Density and lattice parameter a, crystals of the WC type

For 9 crystals of the WC type, density and lattice parameter a as calculated with PBE using SIESTA 5.4.2. The mean atomic mass is not calculated but taken from the formula.

| crystal | density (g/cm³) | mean atomic mass (u) | a (Å) |
|---|---|---|---|
| SiC | 3.57 | 20.0 | 2.886 |
| MgAl | 2.18 | 25.6 | 3.021 |
| MgTi | 3.11 | 36.1 | 2.915 |
| ScN | 4.13 | 29.5 | 3.109 |
| ZrTi | 5.62 | 69.5 | 3.107 |
| CdAg | 9.30 | 110.1 | 3.064 |
| AlRh | 7.50 | 64.9 | 2.930 |
| LiMg | 1.23 | 15.6 | 3.113 |
| InCu | 8.08 | 89.2 | 3.133 |

InCu tops the table in lattice parameter a with 3.133 Å, and SiC comes last with 2.886 Å. Lattice parameter a and mean atomic mass show no clear relation in this table. Similar lattice parameter a, different mean atomic mass: ScN has 3.109 Å and 29.5 u, ZrTi has 3.107 Å and 69.5 u.